## Crystals of space group Pm that contain silicon: density and lattice parameter b

Below are the density and lattice parameter b of 7 crystals of space group Pm that contain silicon. All values come from calculations with RPBE in SIESTA 5.4.2. Volumes from RPBE are usually slightly larger than measured ones, which makes the densities slightly too low.

| crystal | density (g/cm³) | b (Å) |
|---|---|---|
| Ti3PdSi4 | 4.902 | 3.69 |
| Ni4Si3Ge | 6.324 | 3.27 |
| Co2Ni2Si3Ge | 6.391 | 3.19 |
| Co2Ni2PtSi3 | 8.394 | 2.77 |
| PdPtSi2 | 9.561 | 3.55 |
| Pd4PtRuSi3 | 10.015 | 3.67 |
| NiPtSi | 11.627 | 3.55 |

In this table, the density and the lattice parameter b show no clear relation.